### Minimum direct gap, volume per atom and density for crystals of four elements

For 14 crystals of four elements we ran HSE06 calculations in VASP 6.6.1. The table shows the resulting minimum direct gap, volume per atom and density.

| crystal | structure | minimum direct gap (eV) | volume per atom (Å³) | density (g/cm³) |
|---|---|---|---|---|
| SiGeN2O | Cc | 5.59 | 12.81 | 3.75 |
| Sr2TaAlO6 | Fm-3m | 5.21 | 11.79 | 6.75 |
| Rb2KNb3O9 | P3m1 | 4.31 | 13.41 | 5.22 |
| Na2AlBSe4 | I-4 | 3.70 | 22.98 | 3.61 |
| BaNbNO2 | P4mm | 3.26 | 14.57 | 6.30 |
| LaInAu2O4 | C2/m | 2.57 | 17.11 | 8.63 |
| AlGa2InP4 | Amm2 | 2.16 | 21.66 | 3.88 |
| RbMg4As2P | P4/mmm | 2.05 | 25.45 | 2.96 |
| MgScNO | P4/mmm | 2.00 | 10.55 | 3.90 |
| Ca8Bi3AsO2 | Amm2 | 1.92 | 25.83 | 4.84 |
| Ca8Bi3SbO2 | Amm2 | 1.81 | 26.44 | 4.94 |
| SrZnAsF | P4/nmm | 1.54 | 19.44 | 5.27 |
| Cs2Rb2Br2O | I4/mmm | 1.49 | 41.71 | 3.48 |
| Cu2ZnSnSe4 | I-4 | 0.90 | 23.45 | 5.55 |

Cs2Rb2Br2O comes out on top in volume per atom, at 41.71 Å³, while MgScNO sits at the bottom with 10.55 Å³. If you compare pairs of crystals, the one with the larger minimum direct gap mostly has the smaller volume per atom.

Not every pair follows this. For Na2AlBSe4 the minimum direct gap is 3.70 eV and the volume per atom is 22.98 Å³. For MgScNO they are 2.00 eV and 10.55 Å³. So the larger minimum direct gap here comes with the larger volume per atom. Crystals that contain nitrogen (3 of them) have a mean volume per atom of 12.64 Å³, whereas the other crystals average 22.66 Å³.